**Elastic constant C11 and density across crystals that contain aluminium**

The table below lists 11 crystals that contain aluminium with their elastic constant C11 and density, all calculated with PBEsol in Quantum ESPRESSO.

```
crystal      structure  C11 (GPa)  density (g/cm³)
Al4Sb3P          P-43m      90.32             3.92
Al2RhIr         P4/mmm     335.14            10.93
Al2PbTe4          I422      41.77             5.93
TiAl3           I4/mmm     202.84             3.44
AlB2N3           I-4m2     670.86             3.45
AlHgAsSe           R3m      94.72             6.23
Al4As3P            R3m     138.31             3.39
Al2PN            P-4m2     198.86             2.78
TaAlRu2        Heusler     460.71            11.88
AlCdSbSe           R3m      86.33             4.97
AlAgGe    half-Heusler      82.88             6.03
```

The density does not follow the elastic constant C11 in any clear way across these crystals. Of all entries, AlB2N3 has the highest elastic constant C11 (670.86 GPa), while the elastic constant C11 of Al2PbTe4 is lowest (41.77 GPa).